The formation energy and density of states near the Fermi level of 9 crystals that contain copper are given below. These values come from calculations with PBE in Quantum ESPRESSO 7.5. The mean atomic masses require no calculation. They are taken from the formulas.

| crystal | mean atomic mass (u) | formation energy (eV/atom) | DOS within 0.2 eV of the Fermi level (states/eV per atom) |
|---|---|---|---|
| Al2Cu5Pt (R-3m) | 70.8 | -0.27 | 0.3 |
| CuSnP2 (I-42d) | 61.1 | -0.03 | 0.5 |
| CrCuAs (P-62m) | 63.5 | 0.08 | 0.4 |
| CoCuSn2 (Pnnm) | 90.0 | -0.01 | 0.6 |
| Li2CuF3 (I4/mmm) | 22.4 | -2.15 | 0.1 |
| Co4Cu3Ag (I4/mmm) | 66.8 | 0.28 | 1.0 |
| AlNiCu2 (P2/m) | 53.2 | -0.24 | 0.5 |
| Al2CoCu2 (R3m) | 48.0 | 0.01 | 0.7 |
| MnCu3 (P4/mmm) | 61.4 | 0.10 | 0.5 |

Next we compare the density of states near the Fermi level with the formation energy. Crystals with a higher density of states near the Fermi level mostly have a higher formation energy as well. An exception to the trend: CuSnP2 has a higher density of states near the Fermi level than CrCuAs (0.5 states/eV per atom against 0.4 states/eV per atom), but a lower formation energy (-0.03 eV/atom against 0.08 eV/atom). Of the crystals in the table, 3 contain cobalt. Their average density of states near the Fermi level is 0.8 states/eV per atom. For the remaining crystals the average is 0.4 states/eV per atom. Of all the crystals, Co4Cu3Ag has the highest density of states near the Fermi level, with 1.0 states/eV per atom. At the other end stands Li2CuF3, with 0.1 states/eV per atom.